We collect here the defect formation energy and maximum gap near the Fermi level of 11 point defects in crystals that contain phosphorus. Each value was computed with PBEsol using VASP.

```
crystal       crystal structure                                                                         defect  defect formation energy (eV)  max. gap near the Fermi level (eV)
Al4Sb3P                   P-43m                                              Sb interstitial, cell of 33 atoms                           2.8                                 0.4
Al2In3As4P                  R3m                              P-on-As antisite (next to 4 In), cell of 30 atoms                          -0.1                                 0.5
Ga3As2P                    Imm2                                               P interstitial, cell of 31 atoms                           3.0                                 0.3
AlGa2InP4                  Amm2                                            Al-on-In antisite, cell of 32 atoms                          -0.9                                 1.2
AlGaSbP                      Cm  P-on-Sb antisite, −1.5% biaxial strain in the (10-10) plane, cell of 36 atoms                          -1.0                                 0.3
MgTi2P2O10               P2_1/c                                              Ti interstitial, cell of 31 atoms                          -0.6                                 2.5
AlGa5As3P3                   Cm                                      P vacancy (site 2 of 3), cell of 35 atoms                           3.3                                 0.3
Al2In3P5                   Imm2                                                   Al vacancy, cell of 29 atoms                           4.8                                 1.1
TiP2S6                     Fdd2                                      S vacancy (site 2 of 3), cell of 35 atoms                           1.3                                 1.2
AlP                    wurtzite                                               O interstitial, cell of 49 atoms                          -1.9                                 1.6
Mg2AlInP2O10               P2_1                                     O vacancy (site 7 of 10), cell of 31 atoms                           3.9                                 2.7
```

Averaged over the 3 crystals that contain arsenic, the maximum gap near the Fermi level is 0.4 eV. For the rest of the table the mean is 1.4 eV. No systematic trend links the maximum gap near the Fermi level to the defect formation energy in this set. Each defect is taken as neutral. Its energy is defined for atoms exchanged with the pure elements.